Density of states near the Fermi level, Fermi velocity and degree of spin polarisation near the Fermi level of crystals that contain iron

This table gives calculated density of states near the Fermi level, Fermi velocity and degree of spin polarisation near the Fermi level for 6 crystals that contain iron. The calculations used r2SCAN and were run in VASP 6.6.1. The crystal structures were relaxed beforehand with rev-vdW-DF2. Mean atomic masses were taken from the formulas rather than calculated.

| crystal | structure | DOS within 0.2 eV of the Fermi level (states/eV per atom) | mean Fermi velocity (×10⁵ m/s) | degree of spin polarisation (%) | mean atomic mass (u) |
|---|---|---|---|---|---|
| FeCl2 | R-3m | 0.702 | 1.7 | 100.0 | 42.2 |
| MnFeSe2 | P-4m2 | 0.431 | 4.0 | 10.9 | 67.2 |
| InFePBr | P4mm | 0.433 | 3.3 | 14.2 | 70.4 |
| FeBr2 | CdI2 type | 0.818 | 1.6 | 100.0 | 71.9 |
| Fe2TeSe | P4mm | 0.637 | 3.5 | 34.2 | 79.6 |
| FeI2 | CdI2 type | 0.891 | 1.4 | 100.0 | 103.2 |

There is a clear tendency here. Where the density of states near the Fermi level is higher, the degree of spin polarisation near the Fermi level is usually higher too.